The table lists the elastic constant C13, shear modulus and formation energy of 12 crystals of three elements. All values were calculated with PBE+D3(BJ) in CP2K 2026.2.

| crystal | C13 (GPa) | shear modulus (GPa) | formation energy (eV/atom) |
|---|---|---|---|
| GaAlN2 (P-4m2) | 145.0 | 111.4 | -1.0138 |
| GaAlP2 (R3m) | 43.5 | 50.7 | -0.5249 |
| BiSbTe3 (R3m) | 28.2 | 25.1 | -0.1862 |
| InAlSb2 (I-42d) | 36.8 | 25.0 | -0.0810 |
| Al2SeS (P-6m2) | 11.9 | 21.1 | -0.7926 |
| Ga2TeSe (P-3m1) | 9.4 | 19.3 | -0.4216 |
| GaInSe2 (P6_3mc) | 10.4 | 18.5 | -0.5082 |
| LiAlSe2 (R3m) | 20.6 | 17.3 | -0.9582 |
| RbPb2I5 (I4/mcm) | 9.4 | 10.2 | -1.2072 |
| Cd2PCl (R3m) | 16.6 | 7.7 | -0.3934 |
| Cd2AsCl (P3m1) | 18.1 | 6.4 | -0.3518 |
| Rb4PBr (P-6m2) | 4.5 | 5.8 | -0.7482 |

In most cases, where the shear modulus is higher, the elastic constant C13 is higher. Not all pairs follow the trend. Ga2TeSe has a higher shear modulus than Cd2AsCl (19.3 GPa vs. 6.4 GPa). Its elastic constant C13 is lower, though: 9.4 GPa vs. 18.1 GPa. Among the 5 crystals that contain aluminium, the mean elastic constant C13 is 51.6 GPa. Among the others it is 13.8 GPa.